Using VASP 6.6.1 with PBEsol, we computed the density of states near the Fermi level, change in volume per atom and maximum atomic spin moment of 13 point defects in crystals that contain cobalt. The table gives the values.

```
crystal      crystal structure                      defect  DOS within 0.4 eV of the Fermi level (states/eV per atom)  change in volume (%)  max. spin moment of an atom (μB)
FeCoNiPt                  Pmmm                    12.5% Pd                                                        0.8                  1.27                               2.9
CoPd                      P3m1                      25% Fe                                                        1.0                  0.92                               2.8
Fe2Co3Ni3                P-4m2                    16.7% Pd                                                        0.9                  2.95                               2.8
Fe3CoNi2                  P3m1                    16.7% Pt                                                        0.9                  2.89                               2.7
Fe6CoPt                 P4/mmm                    16.7% Mn                                                        1.0                  0.18                               2.6
NbCo4W                   F-43m  Fe-doped, cell of 24 atoms                                                        1.5                 -0.79                               2.4
CoPt                    P4/mmm                    6.25% Ir                                                        1.2                 -0.18                               1.8
Co                         fcc                    6.25% Ni                                                        1.2                 -0.16                               1.6
Al5CoW2                 P4/mmm  Cd-doped, cell of 32 atoms                                                        0.5                  1.22                               1.3
Co4WMo                   F-43m                    6.25% Mn                                                        1.5                  0.44                               1.3
Co2Ge                     Pnma                      25% As                                                        1.0                  0.36                               0.5
Fe2CoNiB4                   Pm                    12.5% Ga                                                        0.5                  1.53                               0.4
Ti3Co3SiGe2              P-62m                    11.1% Ru                                                        0.8                  1.20                               0.3
```

On the whole, the change in volume per atom tended to be smaller where the density of states near the Fermi level was higher. The trend did not hold for Fe2Co3Ni3 with 16.7% Pd and Cd-doped Al5CoW2: Fe2Co3Ni3 with 16.7% Pd had the higher density of states near the Fermi level (0.9 states/eV per atom, against 0.5 states/eV per atom for Cd-doped Al5CoW2), but its change in volume per atom, 2.95 %, was larger than that of Cd-doped Al5CoW2, 1.22 %. The 4 crystals that contain nickel had a mean change in volume per atom of 2.16 %, the others one of 0.35 %.